Change in volume per atom, substitution energy and distance to the site's neighbours of point defects in crystals that contain antimony

The change in volume per atom, substitution energy and distance to the site's neighbours in this table came from PBEsol calculations run in the unnamed plane-wave code, one for each of the 12 point defects in crystals that contain antimony.

<table>
<tr><th>crystal</th><th>crystal structure</th><th>defect</th><th>change in volume (%)</th><th>substitution energy (eV)</th><th>mean distance to neighbours (Å)</th></tr>
<tr><td>Ag3AuPb3Sb</td><td>Pmm2</td><td>Bi-doped, cell of 32 atoms</td><td>0.23</td><td>0.018</td><td>3.5210</td></tr>
<tr><td>AlGaIn2Sb4</td><td>P3m1</td><td>Pb-doped, −2.4% biaxial strain in the (0001) plane, cell of 32 atoms</td><td>0.83</td><td>0.974</td><td>2.8956</td></tr>
<tr><td>Ti2CuSb3</td><td>P-4m2</td><td>Ge-doped, cell of 24 atoms</td><td>-0.99</td><td>0.521</td><td>2.7647</td></tr>
<tr><td>GaInSb2</td><td>Cm</td><td>Hg-doped, cell of 24 atoms</td><td>-0.56</td><td>0.557</td><td>2.7602</td></tr>
<tr><td>Ni3Cu3Sb2</td><td>P-4m2</td><td>Bi-doped, cell of 32 atoms</td><td>1.05</td><td>1.007</td><td>2.7099</td></tr>
<tr><td>ZnHgSn2Sb4</td><td>I-4</td><td>Al-doped, cell of 32 atoms</td><td>-1.44</td><td>-0.124</td><td>2.6836</td></tr>
<tr><td>Zn2Sn2SbAs3</td><td>C2</td><td>Hg-doped, cell of 32 atoms</td><td>1.46</td><td>0.587</td><td>2.6425</td></tr>
<tr><td>GaIn2Sb3</td><td>Imm2</td><td>As-doped, cell of 30 atoms</td><td>-1.43</td><td>-0.121</td><td>2.6003</td></tr>
<tr><td>In2SbAs</td><td>R3m</td><td>Si-doped, cell of 28 atoms</td><td>-1.98</td><td>0.889</td><td>2.5660</td></tr>
<tr><td>SrCu2Sb2</td><td>Cmme</td><td>Si-doped, cell of 30 atoms</td><td>-1.76</td><td>0.333</td><td>2.3549</td></tr>
<tr><td>AgSbS</td><td>Pnma</td><td>O-doped, cell of 24 atoms</td><td>-3.03</td><td>-0.418</td><td>2.2468</td></tr>
<tr><td>In6SbAs2P3</td><td>P31m</td><td>C-doped, cell of 36 atoms</td><td>-2.95</td><td>3.114</td><td>2.2229</td></tr>
</table>

There was a rough trend: a larger distance to the site's neighbours tended to come with a larger change in volume per atom. One exception was Ge-doped Ti2CuSb3 against Hg-doped Zn2Sn2SbAs3. Ge-doped Ti2CuSb3 had the larger distance to the site's neighbours (2.7647 Å against 2.6425 Å), yet its change in volume per atom was smaller, -0.99 % against 1.46 %. Looking down the change in volume per atom column, Hg-doped Zn2Sn2SbAs3 came out on top with 1.46 %, while O-doped AgSbS was at the other end with -3.03 %. We treated the defects as neutral. Their energies assumed that atoms were exchanged with the pure elements.